Listed are 11 boron vacancies in crystals that contain boron together with their maximum shift of a host atom, outward shift of the neighbours, maximum gap near the Fermi level and defect formation energy. The numbers come from calculations with r2SCAN, run in VASP 6.6.1.

```
crystal   crystal structure                                              defect  max. shift of a host atom (Å)  mean outward shift of neighbours (Å)  max. gap near the Fermi level (eV)  defect formation energy (eV)
BAs                       –                  B vacancy, sheet, cell of 31 atoms                            0.1                                 -0.10                                0.81                          2.95
BN              zinc blende                         B vacancy, cell of 53 atoms                            0.1                                  0.13                                3.15                          7.91
GaB2As3                Imm2                         B vacancy, cell of 29 atoms                            0.2                                 -0.03                                0.74                          2.01
B3AsP2                I-4m2  B vacancy (next to 2 As and 2 P), cell of 29 atoms                            0.2                                 -0.04                                0.60                          3.51
BPO4                    I-4                         B vacancy, cell of 29 atoms                            0.2                                  0.11                                6.34                         11.93
B                      R-3m           B vacancy (6-fold site), cell of 47 atoms                            0.2                                 -0.02                                0.53                          4.58
B6P                    R-3m           B vacancy (next to 6 B), cell of 27 atoms                            0.3                                  0.04                                0.74                          4.73
BaTiB2O6                R-3                         B vacancy, cell of 29 atoms                            0.3                                  0.24                                1.82                         10.51
B12AsP                  R3m           B vacancy (site 3 of 4), cell of 55 atoms                            0.3                                  0.04                                0.75                          5.12
GaPbBO4                Pnma                         B vacancy, cell of 27 atoms                            0.5                                  0.26                                2.05                         10.61
Na3BN2               P2_1/c                         B vacancy, cell of 23 atoms                            1.7                                 -0.77                                1.40                          5.13
```

The largest maximum gap near the Fermi level in the table belongs to the B vacancy in BPO4, at 6.34 eV. At the other end, the B vacancy in B has the smallest maximum gap near the Fermi level, at 0.53 eV. As a rough rule in this set, the larger the maximum gap near the Fermi level, the higher the defect formation energy, with some pairs breaking the pattern. There are exceptions, the B vacancy in BAs among them. Its maximum gap near the Fermi level (0.81 eV) is larger than that of the B vacancy in B6P (0.74 eV), while its defect formation energy (2.95 eV) is lower than that of the B vacancy in B6P (4.73 eV). Averaged over the 3 crystals that contain oxygen, the maximum gap near the Fermi level is 3.40 eV, compared with 1.09 eV for the rest. For the defect energies, the defects are neutral and the reference for exchanged atoms is the pure elements.